# Table of mean nearest-neighbour distance and formation energy for crystals that contain lanthanum

All 15 crystals that contain lanthanum in the table were calculated in VASP with r2SCAN, and the mean nearest-neighbour distance and formation energy given are the resulting values.

```
crystal      structure  mean nearest-neighbour distance (Å)  formation energy (eV/atom)
LaYO3             R-3c                               2.2591                     −3.7781
LaHg         CsCl type                               3.3782                     −0.5848
LaRhGe3           I4mm                               2.5900                     −0.8107
La5Bi3        P6_3/mcm                               3.3100                     −1.0039
NaLaHfSnO6       F-43m                               2.1914                     −2.9248
LaSnPb2         P4/mmm                               3.4599                     −0.5602
Sr3LaBi2          Immm                               3.4432                     −0.8850
LaLuRu6Si4      P6/mmm                               2.5431                     −0.6566
LaAlO3             R3m                               1.9633                     −3.3206
Ac3La       Cu3Au type                               3.9630                      0.0145
KLaTa2O6         Fm-3m                               2.1793                     −3.0508
La2MgTiO6       P4/mmm                               2.0751                     −3.5326
CsLaTa2O6        Fm-3m                               2.2109                     −2.8950
NaLaZrHfO6          Cm                               2.1348                     −3.5662
La2Hg         P6_3/mmc                               3.3168                     −0.3844
```

The formation energy and the mean nearest-neighbour distance go roughly together in this table, in that a higher formation energy usually comes with a larger mean nearest-neighbour distance. Comparing LaAlO3 and LaYO3 shows an exception. The formation energy is higher for LaAlO3 (−3.3206 eV/atom) than for LaYO3 (−3.7781 eV/atom). The mean nearest-neighbour distance, however, is smaller for LaAlO3 (1.9633 Å) than for LaYO3 (2.2591 Å). Ac3La has the highest formation energy in the table, at 0.0145 eV/atom, while LaYO3 has the lowest formation energy, at −3.7781 eV/atom.